# Crystals that contain cobalt compared by density of states near the Fermi level and degree of spin polarisation near the Fermi level

For 8 crystals that contain cobalt, the table gives the density of states near the Fermi level and degree of spin polarisation near the Fermi level as calculated with LDA in FLEUR MaX-R8.1. A relaxation with PBEsol provides the crystal structures used here.

```
crystal	structure	DOS within 0.2 eV of the Fermi level (states/eV per atom)	degree of spin polarisation (%)
CoW	WC type	1.1	7.2
Co2Rh	CdI2 type	1.5	9.9
Fe5Co2Ni3	P4/mmm	1.3	17.3
MnFe5Co4	P4/mmm	1.1	27.0
Co3Pd3Sb2	P4mm	0.8	37.0
CoCu	WC type	1.2	67.1
LaCo5	P6/mmm	1.7	68.4
Li2CoGeO4	P2/m	0.4	74.8
```

Knowing the degree of spin polarisation near the Fermi level of a crystal here says little about its density of states near the Fermi level. Li2CoGeO4 has the highest degree of spin polarisation near the Fermi level in the table (74.8 %), and CoW has the lowest degree of spin polarisation near the Fermi level (7.2 %).